Calculations with VASP at the G0W0@PBE level furnish the band gaps of the 9 crystals of space group I-4m2 collected in the following table. Before these calculations, the structures were relaxed using PBEsol. Unlike the other columns, the mean atomic mass is fixed by the formula alone and was not calculated.

| crystal | band gap (eV) | mean atomic mass (u) |
|---|---|---|
| AlGa2Sb3 | 1.054 | 89 |
| AlGa2As3 | 1.711 | 65 |
| Al2InSbP2 | 1.605 | 59 |
| AlGa2As2P | 1.955 | 58 |
| LaAlS3 | 1.574 | 52 |
| AlIn2N3 | 1.119 | 50 |
| ZrSnO4 | 4.891 | 46 |
| HfSiO4 | 6.200 | 45 |
| AlGa2P3 | 2.199 | 43 |

A larger band gap tends to go with a lower mean atomic mass in this table. Compare AlGa2As3 with AlIn2N3. With 1.711 eV against 1.119 eV, AlGa2As3 has a larger band gap, yet its mean atomic mass of 65 u is higher than the 50 u of AlIn2N3. In the series AlGa2P3 2.199 eV, AlGa2As3 1.711 eV, AlGa2Sb3 1.054 eV, only one element changes, moving down a group of the periodic table, and the band gap falls at each step. At 6.200 eV, the band gap of HfSiO4 is the largest in the table, whereas that of AlGa2Sb3, at 1.054 eV, is the smallest.